**The surface energy and mean nearest-neighbour distance of films that contain arsenic compared**

The surface energy and mean nearest-neighbour distance of 12 films that contain arsenic were calculated with PET-OMAD-S in UPET 0.3.1, and the results are collected in the following table.

```
crystal            crystal structure    film  surface energy (J/m²)  mean nearest-neighbour distance (Å)
GaAlAs2(010)                      Cm  11.9 Å                  0.649                                2.435
CuAsS(010)                      Pnma   3.8 Å                  0.406                                2.198
GaIn4SbAs4(11-20)                R3m   4.3 Å                  0.460                                2.567
Al4SbAsP2(11-20)                 R3m   4.0 Å                  0.656                                2.360
LuYBiAs(11-20)                   R3m   8.4 Å                  0.988                                2.823
In2SbAs(110)                   I-42d  11.2 Å                  0.464                                2.677
Al4GaAs2P3(100)                 Imm2   5.9 Å                  0.924                                2.364
Al3In2As5(11-20)                 R3m   6.2 Å                  0.666                                2.482
Al5SbAs4(11-20)                  R3m   8.2 Å                  0.692                                2.463
In3AsN2(100)                    Imm2   7.5 Å                  0.802                                2.194
Ga2InSbAs2(11-20)               P3m1   4.2 Å                  0.457                                2.483
Al3GaSbAs3(010)                   Cm  10.2 Å                  0.681                                2.465
```

The mean nearest-neighbour distance ranges from 2.194 Å for In3AsN2(100) up to 2.823 Å for LuYBiAs(11-20). In this set of crystals, knowing the surface energy tells us little about the mean nearest-neighbour distance.